# Results for crystals of four elements: minimum direct gap, formation energy and mean nearest-neighbour distance

Below are 12 crystals of four elements. For each, the minimum direct gap, formation energy and mean nearest-neighbour distance were calculated. The calculations used PBEsol in Quantum ESPRESSO 7.5.

```
crystal              minimum direct gap (eV)  formation energy (eV/atom)  mean nearest-neighbour distance (Å)
ZnHgPbSe3 (P3m1)                        0.72                      -0.323                                 2.61
MgCd2SeS2 (Imm2)                        1.45                      -0.843                                 2.49
Mg3HgSeS3 (P3m1)                        1.18                      -1.053                                 2.48
Cs2GeSnI6 (P4/m)                        0.17                      -1.073                                 3.16
CaZrCu2S4 (Pc)                          1.01                      -1.202                                 2.35
CsRbGe2Cl6 (P4/mmm)                     0.53                      -1.383                                 2.81
BaSrNCl (R3m)                           1.47                      -1.480                                 2.76
Sc6AlInN8 (C2/m)                        0.51                      -1.665                                 2.17
LaZnPO (R-3m)                           1.14                      -1.921                                 2.40
LiLaSb2O7 (I-4m2)                       0.31                      -1.940                                 2.04
ZnAl4CdO8 (F-43m)                       3.19                      -2.588                                 1.94
La2ScGaO6 (Fm-3m)                       3.14                      -3.103                                 2.11
```

For Cs2GeSnI6, the mean nearest-neighbour distance is 3.16 Å. No other crystal here reaches that. At the other end stands ZnAl4CdO8, with 1.94 Å. Crystals with a larger mean nearest-neighbour distance mostly have a higher formation energy as well.

Check Cs2GeSnI6 and ZnHgPbSe3 for yourself. Cs2GeSnI6 has the larger mean nearest-neighbour distance (3.16 Å, against 2.61 Å for ZnHgPbSe3), yet its formation energy (-1.073 eV/atom) is lower than that of ZnHgPbSe3 (-0.323 eV/atom). CsRbGe2Cl6 and MgCd2SeS2 form another exception. CsRbGe2Cl6 has the larger mean nearest-neighbour distance, 2.81 Å against 2.49 Å. Its formation energy is nonetheless lower, -1.383 eV/atom against -0.843 eV/atom.